Calculated volume per atom and elastic constant C11 of crystals of space group P-6m2

Calculations with LDA in CP2K gave the volume per atom and elastic constant C11 of 8 crystals of space group P-6m2. These values are collected in the table.

| crystal | volume per atom (Å³) | C11 (GPa) |
|---|---|---|
| Ca2PBr | 30.047 | 50 |
| BAs | 17.580 | 356 |
| Fe3Ge2 | 12.664 | 292 |
| Zn2PCl | 19.309 | 84 |
| CrMoSe4 | 18.807 | 187 |
| BN | 8.716 | 908 |
| Cu2AgSn | 16.934 | 110 |
| Al2SeS | 22.393 | 108 |

In volume per atom, Ca2PBr leads the table with 30.047 Å³. BN comes last with 8.716 Å³. The elastic constant C11 tends to fall as the volume per atom rises. It is mostly lower where the volume per atom is larger. BAs is an exception. Its volume per atom is larger than that of Fe3Ge2, 17.580 Å³ against 12.664 Å³. Yet its elastic constant C11 is higher, 356 GPa against 292 GPa.

LDA usually places volumes a little below measurement. The densities end up a little too high.